VASP calculations at the r2SCAN level gave the mean nearest-neighbour distance, band gap and surface energy of 9 films with (010) faces shown in the table.

```
crystal        crystal structure    film  mean nearest-neighbour distance (Å)  band gap (eV)  surface energy (J/m²)
PdRuGe2(010)              Pmn2_1   5.8 Å                                2.467          0.000                  2.041
MoP2(010)                 Cmc2_1   5.6 Å                                2.276          0.000                  1.368
Ag2Pd3Sn(010)               C2/m   4.2 Å                                2.741          0.000                  1.213
TiSi(010)                   Cmmm   8.3 Å                                2.630          0.000                  1.187
In3Sb2As(010)               Imm2  20.3 Å                                2.713          0.397                  0.445
Pb3TeSe2(010)               C2/c  19.8 Å                                3.017          0.613                  0.353
ZnCdO2(010)                   Cm   5.1 Å                                1.971          1.360                  1.000
BiSI(010)                   Pnma   6.3 Å                                2.703          1.776                  0.389
TlBS3(010)                P2_1/c   5.9 Å                                2.147          2.492                  0.094
```

The highest surface energy in the table is that of PdRuGe2(010), 2.041 J/m², and the lowest is that of TlBS3(010), 0.094 J/m². Crystals with a larger band gap mostly have a lower surface energy. This does not hold for ZnCdO2(010) and In3Sb2As(010): ZnCdO2(010) has the larger band gap of the two, 1.360 eV compared with 0.397 eV, while its surface energy of 1.000 J/m² is higher than the 0.445 J/m² of In3Sb2As(010).